## Calculated minimum direct gap, ionisation energy, electron affinity and surface energy for films that contain silicon

The following 7 films that contain silicon were calculated with PBE in ABINIT 10.8.3. The table gives their minimum direct gap, ionisation energy, electron affinity and surface energy.

```
crystal        crystal structure    film  minimum direct gap (eV)  ionisation energy (eV)  electron affinity (eV)  surface energy (J/m²)
ZrSiC2(10-10)             P6_3mc   5.9 Å                     0.88                     4.4                     3.6                    1.3
Si2GeN4(010)              P2_1/m   7.5 Å                     0.98                     5.8                     4.8                    2.4
SiGeO4(100)                 Cmmm   9.2 Å                     2.35                     7.8                     5.4                    1.1
TiSiO4(010)               Pmn2_1   9.0 Å                     3.13                     7.6                     4.7                    0.6
SiSnC2(11-20)                R3m  10.0 Å                     0.64                     5.0                     4.6                    1.8
SiO2(100)                 Pna2_1   5.1 Å                     5.63                     8.4                     2.8                    0.7
SiSe2(110)                 I-42d   8.5 Å                     1.88                     6.2                     4.3                    0.4
```

As a rule, the minimum direct gap rises as the ionisation energy rises, although individual crystals deviate. One exception is SiGeO4(100) compared with TiSiO4(010). Its ionisation energy of 7.8 eV exceeds the 7.6 eV of TiSiO4(010), while its minimum direct gap of 2.35 eV is smaller than the 3.13 eV of TiSiO4(010). A mean minimum direct gap of 3.70 eV is found for the 3 crystals that contain oxygen. The other crystals average 1.09 eV.